The formation energy and density of crystals that contain copper

In the following table, 16 crystals that contain copper are compared by their formation energy and density, each value calculated with BEEF-vdW in VASP 6.6.1.

| crystal | structure | formation energy (eV/atom) | density (g/cm³) |
|---|---|---|---|
| MgCu2SiSe4 | I-42m | -0.534 | 4.460 |
| CuInS2 | I-42d | -0.538 | 4.513 |
| InCuSeS | Pmm2 | -0.479 | 4.974 |
| InCuSeS | Pm | -0.481 | 4.976 |
| SrCu2O3 | Cmmm | -1.388 | 5.198 |
| Y2CuAgO4 | P-3m1 | -2.433 | 5.201 |
| ZnCu2GeTe2Se2 | P1 | -0.269 | 5.429 |
| ZnCu2PbSe2S2 | Fmm2 | -0.366 | 5.468 |
| Cu4SiGeTe6 | Cm | -0.081 | 5.547 |
| CdCu2SnTe4 | Aem2 | -0.175 | 5.576 |
| TiCu2HgTe4 | I-42m | -0.210 | 6.011 |
| TiCu2 | P6/mmm | -0.080 | 7.111 |
| Cu2Mo | P6/mmm | 0.280 | 9.237 |
| CuPd2Ge | Heusler | -0.294 | 9.876 |
| CuPtMo6 | Pm-3 | 0.032 | 11.236 |
| TaCu2 | P6/mmm | 0.080 | 12.084 |

The formation energy spans from -2.433 eV/atom for Y2CuAgO4 up to 0.280 eV/atom for Cu2Mo. Where the density is higher, the formation energy is mostly higher too. Against this trend, CuPd2Ge has a higher density than Cu4SiGeTe6 (9.876 g/cm³ and 5.547 g/cm³), but a formation energy that is lower, -0.294 eV/atom as opposed to -0.081 eV/atom.